For 12 point defects in crystals that contain cadmium, we calculated the outward shift of the neighbours and maximum shift of a host atom with PET-MAD-S 1.6 in UPET, and the results are collected below.

| crystal | crystal structure | defect | mean outward shift of neighbours (Å) | max. shift of a host atom (Å) |
|---|---|---|---|---|
| Zn2CdHgS4 | P3m1 | Cd-on-Hg antisite, cell of 32 atoms | -0.014 | 0.044 |
| Be4CdCu | F-43m | Cu vacancy, cell of 23 atoms | 0.010 | 0.121 |
| CdSn3Se4 | R-3m | Sn-on-Se antisite (next to 6 Sn), cell of 32 atoms | -0.041 | 0.126 |
| CdPd5As | P4/mmm | Cd-on-As antisite, cell of 28 atoms | 0.126 | 0.127 |
| CdHg2Te3 | C2 | Cd-on-Hg antisite, −1.2% biaxial strain in the (001) plane, cell of 24 atoms | -0.002 | 0.133 |
| Cd3TeSeS | P3m1 | Te-on-Se antisite (site 2 of 2), cell of 36 atoms | 0.132 | 0.160 |
| Na2CdPb | F-43m | Cd vacancy, cell of 31 atoms | -0.201 | 0.363 |
| ZnCd6S7 | Cm | S vacancy (site 6 of 7), cell of 27 atoms | -0.307 | 0.691 |
| Zn6CdHgS8 | P3m1 | S vacancy (site 4 of 8), cell of 47 atoms | -0.062 | 0.778 |
| Cd5Te3Se2 | Cm | Te vacancy (site 2 of 3), cell of 29 atoms | -0.166 | 0.881 |
| Cd5Te4Se | R3m | Te vacancy (site 3 of 4), cell of 29 atoms | -0.429 | 0.911 |
| Cd4HgS5 | R3m | S vacancy (site 4 of 5), cell of 29 atoms | -0.094 | 1.391 |

The Te-on-Se antisite in Cd3TeSeS has the largest outward shift of the neighbours in the table, at 0.132 Å, while the Te vacancy in Cd5Te4Se has the smallest outward shift of the neighbours, at -0.429 Å. A larger maximum shift of a host atom tends to go with a smaller outward shift of the neighbours, although not in every case. Comparing the Te-on-Se antisite in Cd3TeSeS and the Cd-on-Hg antisite in Zn2CdHgS4 shows an exception. The maximum shift of a host atom is larger for the Te-on-Se antisite in Cd3TeSeS (0.160 Å) than for the Cd-on-Hg antisite in Zn2CdHgS4 (0.044 Å). The outward shift of the neighbours, however, is larger for the Te-on-Se antisite in Cd3TeSeS (0.132 Å) than for the Cd-on-Hg antisite in Zn2CdHgS4 (-0.014 Å).